Computed density of states near the Fermi level and maximum atomic spin moment of crystals of two elements

PySCF 2.15.1 was used to compute the density of states near the Fermi level and maximum atomic spin moment of 6 crystals of two elements with WC. The table collects the results. Before these calculations, the structures had been relaxed with PBE.

```
crystal	DOS within 0.2 eV of the Fermi level (states/eV per atom)	max. spin moment of an atom (μB)
ErAl2 (cubic Laves)	2.742	2.76
HoS (rock salt)	0.480	4.06
NiPt (P4/mmm)	1.418	0.80
TmN (rock salt)	2.312	1.82
TbS (rock salt)	1.609	6.68
HoTe (rock salt)	7.207	3.49
```

Does the maximum atomic spin moment follow the density of states near the Fermi level here? Not in any clear way. The maximum atomic spin moment ranges from 0.80 μB for NiPt up to 6.68 μB for TbS.